The table summarizes the volume per atom, density and formation energy computed for 12 crystals of space group Cm that contain germanium, using the PBEsol method as implemented in GPAW. The values of the mean atomic mass are derived from the composition alone and are not results of the calculations.

| crystal | volume per atom (Å³) | mean atomic mass (u) | density (g/cm³) | formation energy (eV/atom) |
|---|---|---|---|---|
| TiVSiGe | 14.314 | 49.9 | 5.786 | -0.422 |
| Si5Ge6Sn | 22.475 | 57.9 | 4.279 | 0.045 |
| Ge8TeSe2S5 | 21.392 | 64.2 | 4.982 | -0.234 |
| ZrSiGeN4 | 10.819 | 35.4 | 5.437 | -0.707 |
| SiGeSnC3 | 12.703 | 42.6 | 5.566 | 0.393 |
| Si3Ge3C2 | 15.672 | 40.8 | 4.320 | 0.352 |
| Ge4Sb2IBr | 26.424 | 92.6 | 5.819 | -0.053 |
| Si2GeSn | 23.812 | 61.9 | 4.315 | 0.101 |
| Si5Ge5SnC | 20.269 | 52.9 | 4.330 | 0.123 |
| Si4Ge5Sn3C4 | 16.431 | 55.0 | 5.556 | 0.200 |
| Si5GeSnC3 | 14.757 | 36.8 | 4.139 | 0.243 |
| NbW3Si6Ge2 | 14.024 | 79.8 | 9.455 | -0.380 |

As a general tendency, crystals whose volume per atom is larger also have a higher mean atomic mass. This tendency is not followed by Si5Ge5SnC and NbW3Si6Ge2. Although the volume per atom of Si5Ge5SnC is larger (20.269 Å³ against 14.024 Å³), its mean atomic mass of 52.9 u is lower than the 79.8 u of NbW3Si6Ge2. Among the crystals listed, Ge4Sb2IBr exhibits the largest volume per atom, at 26.424 Å³, while ZrSiGeN4 exhibits the smallest, at 10.819 Å³.